Table of band gaps for crystals of space group Cmme

The table below lists the band gaps I have calculated so far for 6 crystals of space group Cmme, using PBEsol in Quantum ESPRESSO 7.5. Before these calculations, the structures had been relaxed with PBE. I list the mean atomic mass for reference. It comes from the chemical formula, not from the calculations.

```
crystal,mean atomic mass (u),band gap (eV)
Ba2ClOF,69.0,3.045
Pb2ClOF,97.0,2.519
Cd2ClOF,59.1,0.884
InCuO,64.8,0.000
InAgO,79.6,0.000
InHgO,110.5,0.000
```

I see no clear relation between mean atomic mass and band gap in this table. For the 3 entries that contain indium, I get a mean band gap of 0.000 eV. The other crystals give a mean of 2.149 eV. Band gaps calculated with PBEsol are usually smaller than measured ones.